The table below lists the static permittivity, band gap and electronic permittivity of 8 crystals of space group C2, calculated with PBEsol in VASP 6.6.1.

| crystal | static relative permittivity | band gap (eV) | electronic relative permittivity |
|---|---|---|---|
| AlBN2 | 21 | 2.6 | 5.016 |
| KLiNb2O6 | 15 | 3.6 | 4.054 |
| InPSe2S2 | 11 | 1.6 | 6.956 |
| GeC3O8 | 7 | 4.2 | 3.356 |
| ZrTi2O6 | 7 | 3.7 | 3.352 |
| AlB2BiO6 | 7 | 4.1 | 3.073 |
| SiC2O6 | 7 | 7.0 | 3.096 |
| SiO2 | 3 | 5.7 | 2.051 |

Of all entries, SiC2O6 has the largest band gap (7.0 eV), while InPSe2S2 has the smallest (1.6 eV). In most cases, the crystal with the higher electronic permittivity has the smaller band gap. Against the tendency, the band gap of GeC3O8 is larger than that of ZrTi2O6 (4.2 eV against 3.7 eV), even though GeC3O8 has the higher electronic permittivity (3.356 against 3.352). AlB2BiO6 and SiC2O6 have nearly the same electronic permittivity (3.073 and 3.096), but clearly different band gap: 4.1 eV against 7.0 eV.